**Table of ionisation energy, electron affinity and band gap for sheets that contain tellurium**

Each row is one of 8 sheets that contain tellurium. The columns give the ionisation energy, electron affinity and band gap. These are calculated values (HSE03, VASP). Before these calculations, the structures were relaxed with a different method, PBE+D3(BJ).

```
crystal                       form  ionisation energy (eV)  electron affinity (eV)  band gap (eV)
InTe       turned 180°, Te over In                   5.322                   3.926            1.4
Bi2Te3                single layer                   5.657                   4.280            1.4
Bi3SbTe6              single layer                   5.511                   4.300            1.2
MnBi2Te4   turned 180°, Te over Te                   5.067                   3.914            1.2
BiSbTe3               single layer                   5.289                   4.220            1.1
BiSb7Te12             single layer                   5.086                   4.104            1.0
Sb2Te3                    2 layers                   4.790                   4.046            0.7
MnBiSbTe4                 2 layers                   4.545                   3.903            0.6
```

Crystals with a higher ionisation energy tend to have a larger band gap as well. Compare BiSbTe3 (ionisation energy 5.289 eV, band gap 1.1 eV) with MnBi2Te4 (ionisation energy 5.067 eV, band gap 1.2 eV). BiSbTe3 has the higher ionisation energy, yet the smaller band gap. Split the table into two groups. The 5 crystals that contain antimony have a mean band gap of 0.9 eV. The rest have a mean of 1.3 eV.